Point defects in crystals that contain nitrogen compared by change in volume per atom and distance to the site's neighbours

For 16 point defects in crystals that contain nitrogen the table gives change in volume per atom and distance to the site's neighbours, each value calculated at the r2SCAN level with VASP 6.6.1.

```
crystal	crystal structure	defect	change in volume (%)	mean distance to neighbours (Å)
P3N5	Imm2	8.33% Si	0.961	1.695
B2PN	P-4m2	6.25% Si	3.207	1.963
Al5GaN6	P31m	16.7% O	2.687	1.973
Al3InN4	Pm	25% C	2.841	2.046
MgTiN2	Pnma	C-doped, cell of 32 atoms	0.778	2.109
KLiSnN2	P-4m2	25% In	1.416	2.158
HfTiN2	P-3m1	25% C	2.456	2.239
TaWN2	P-6m2	5.56% O	0.842	2.300
Sc3InN4	P2/c	8.33% Ca	1.553	2.352
WMoN2	P6_3/mmc	Cl-doped, cell of 32 atoms	3.179	2.365
YSc2N3	C2/c	16.7% C	1.981	2.367
NbN	NiAs type	Sb-doped, cell of 36 atoms	1.747	2.376
ScN	rock salt	12.5% S	6.168	2.410
TaNb5N6	R32	5% Bi	1.643	2.434
YN	rock salt	C-doped, cell of 32 atoms	0.742	2.479
Ca2N	R-3m	25% C	5.163	2.482
```

If you run down the column, ScN with 12.5% S has the largest change in volume per atom at 6.168 %, and C-doped YN has the smallest at 0.742 %. As far as this table goes, the distance to the site's neighbours and the change in volume per atom have no clear connection. The distance to the site's neighbours of C-doped YN is 2.479 Å and that of Ca2N with 25% C is 2.482 Å, about the same. Their changes in volume per atom, though, come out quite different: 0.742 % and 5.163 %.